**Computed mean nearest-neighbour distance, band gap, electron affinity and ionisation energy, films that contain gallium**

For 15 films that contain gallium, the mean nearest-neighbour distance, band gap, electron affinity and ionisation energy below were calculated with PBEsol in VASP.

| crystal | crystal structure | film | mean nearest-neighbour distance (Å) | band gap (eV) | electron affinity (eV) | ionisation energy (eV) |
|---|---|---|---|---|---|---|
| Al3GaO6(0001) | – | 9 Å, Ga at the surface | 1.820 | 3.94 | 2.4 | 6.4 |
| ScGaN2(11-20) | R-3m | 6.2 Å | 1.981 | 1.08 | 3.0 | 4.1 |
| GaAlN2(100) | Pmn2_1 | 9.4 Å | 1.861 | 2.42 | 3.5 | 5.9 |
| LiGaO2(11-20) | R-3m | 5.8 Å | 1.913 | 2.55 | 3.5 | 6.1 |
| Ga5As3P2(11-20) | R3m | 3.9 Å | 2.344 | 1.61 | 3.8 | 5.4 |
| AlGaCu2O4(11-20) | P-3m1 | 4.4 Å | 1.817 | 0.88 | 3.8 | 4.7 |
| GaSb(11-20) | wurtzite | 8.6 Å | 2.626 | 0.89 | 3.9 | 4.8 |
| Ga5Sb4As(010) | Cm | 8.5 Å | 2.561 | 0.60 | 4.0 | 4.6 |
| Al2GaInN4(11-20) | P3m1 | 6.5 Å | 1.875 | 1.41 | 4.2 | 5.6 |
| GaNO4(100) | I-4 | 9.1 Å | 1.428 | 3.07 | 4.6 | 7.7 |
| Ga4CdAs4S(11-20) | R3m | 6.0 Å | 2.413 | 0.46 | 4.7 | 5.2 |
| Ga2In2As3P(010) | Cm | 6.2 Å | 2.457 | 0.30 | 4.8 | 5.1 |
| AlGa3As2P2(010) | Cm | 5.9 Å | 2.370 | 0.24 | 5.0 | 5.3 |
| Al2Ga3As2P3(100) | Imm2 | 5.9 Å | 2.369 | 0.22 | 5.1 | 5.3 |
| AlGaS3(100) | C2/m | 22.7 Å | 2.286 | 0.78 | 5.4 | 6.1 |

As a tendency, the mean nearest-neighbour distance is smaller where the band gap is larger. GaSb(11-20) and Al2Ga3As2P3(100) go against it. Although the band gap of GaSb(11-20) (0.89 eV) is larger than that of Al2Ga3As2P3(100) (0.22 eV), its mean nearest-neighbour distance (2.626 Å) is larger than the 2.369 Å of Al2Ga3As2P3(100). Of these, GaSb(11-20) has the largest mean nearest-neighbour distance (2.626 Å) and GaNO4(100) the smallest mean nearest-neighbour distance (1.428 Å). AlGaCu2O4(11-20) and GaSb(11-20) nearly match in band gap (0.88 eV, 0.89 eV). In mean nearest-neighbour distance they clearly do not (1.817 Å, 2.626 Å).